Calculated volume per atom and degree of spin polarisation near the Fermi level for crystals that contain niobium

The table lists the volume per atom and degree of spin polarisation near the Fermi level of 6 crystals that contain niobium. We calculate all values with r2SCAN+rVV10 in VASP.

| crystal | structure | volume per atom (Å³) | degree of spin polarisation (%) |
|---|---|---|---|
| NbCo2Ni | P4/mmm | 11.91 | 78 |
| Ba2NbFeO6 | P4/mmm | 13.31 | 53 |
| NbCo2Pt | P4/mmm | 13.20 | 43 |
| NbVO4 | I-4m2 | 12.28 | 84 |
| NbFePb2O6 | P4/mmm | 12.73 | 61 |
| Sr2NbFeO6 | P4/mmm | 12.56 | 48 |

The volume per atom and the degree of spin polarisation near the Fermi level mostly move in opposite directions: a larger volume per atom usually comes with a lower degree of spin polarisation near the Fermi level. Compared with NbCo2Pt, Ba2NbFeO6 goes against the trend. It has a larger volume per atom, 13.31 Å³ instead of 13.20 Å³, and still its degree of spin polarisation near the Fermi level of 53 % is higher than the 43 % of NbCo2Pt. The degree of spin polarisation near the Fermi level ranges from 43 % for NbCo2Pt up to 84 % for NbVO4. These calculations cannot tell whether every crystal here can actually be made. Some exist only on paper.